The formation energy, density and mean nearest-neighbour distance below were calculated for 9 crystals of space group R3m that contain phosphorus with PET-MAD-S 1.6, using UPET.

| crystal | formation energy (eV/atom) | density (g/cm³) | mean nearest-neighbour distance (Å) |
|---|---|---|---|
| Al2B3P5 | -0.3020 | 2.7 | 2.0450 |
| GaIn4As3P2 | -0.3800 | 5.2 | 2.5315 |
| Ga4As2PN | -0.2819 | 5.1 | 2.2412 |
| Al2InBP4 | -0.3220 | 3.2 | 2.2478 |
| In2AsP | -0.3723 | 5.2 | 2.5781 |
| In2SbP | -0.2447 | 5.3 | 2.6255 |
| In5SbAsP3 | -0.3168 | 5.1 | 2.5944 |
| In2BiP | -0.1368 | 6.2 | 2.6524 |
| Ga7P3N4 | -0.3538 | 5.1 | 2.0575 |

By and large, the crystals with the larger mean nearest-neighbour distance are also those with the higher density. Al2InBP4 and Ga7P3N4 break the pattern. The mean nearest-neighbour distance of Al2InBP4 is larger (2.2478 Å against 2.0575 Å), but its density is lower (3.2 g/cm³ against 5.1 g/cm³). The tendency also fails for In5SbAsP3 and GaIn4As3P2. Although the mean nearest-neighbour distance of In5SbAsP3 is larger (2.5944 Å against 2.5315 Å), its density is lower (5.1 g/cm³ against 5.2 g/cm³). Mean nearest-neighbour distance barely separates Al2B3P5 from Ga7P3N4 (2.0450 Å, 2.0575 Å). Density does: 2.7 g/cm³ against 5.1 g/cm³. Mean nearest-neighbour distance ranges from 2.0450 Å for Al2B3P5 to 2.6524 Å for In2BiP. These calculations do not show whether all of these crystals can be made. Some exist only on paper.